## Results for films that contain oxygen: minimum direct gap and electron affinity

For this part of the work we calculated the minimum direct gap and electron affinity of 10 films that contain oxygen, using LDA+U as implemented in SIESTA, and the results are collected in the table below. The geometries entering these calculations come from an earlier relaxation with PBEsol.

| crystal | crystal structure | film | minimum direct gap (eV) | electron affinity (eV) |
|---|---|---|---|---|
| Sr2ZrTiO6(100) | I4/m | 8.4 Å | 3.26 | 2.84 |
| MgTi2O5(001) | Cmcm | 10.0 Å | 2.98 | 3.62 |
| MgTiO3(11-20) | R-3 | 7.6 Å | 3.16 | 3.83 |
| ZrTiO4(100) | I-4m2 | 5.8 Å | 3.01 | 3.96 |
| TiGeO4(100) | Pmn2_1 | 8.7 Å | 2.06 | 4.43 |
| YVO4(110) | I4_1/amd | 7.5 Å | 2.83 | 4.75 |
| Cu2O(111) | Pn-3m | 4.9 Å | 1.13 | 4.77 |
| MgV2O6(110) | C2/m | 6.5 Å | 2.73 | 4.86 |
| TaVO5(010) | P2_1/m | 7.4 Å | 1.82 | 4.99 |
| TiSiO4(010) | Cmmm | 9.5 Å | 0.86 | 6.76 |

Of all the entries, Sr2ZrTiO6(100) shows the largest minimum direct gap, namely 3.26 eV, and TiSiO4(010) the smallest, namely 0.86 eV. There is a general tendency for the minimum direct gap to be smaller where the electron affinity is larger, even if not every crystal follows it. Against this trend, MgTiO3(11-20) combines a larger electron affinity than MgTi2O5(001) (3.83 eV versus 3.62 eV) with a minimum direct gap that is larger (3.16 eV versus 2.98 eV). The mean minimum direct gap of the 3 crystals that contain magnesium is 2.96 eV. The crystals that remain have a mean minimum direct gap of 2.14 eV.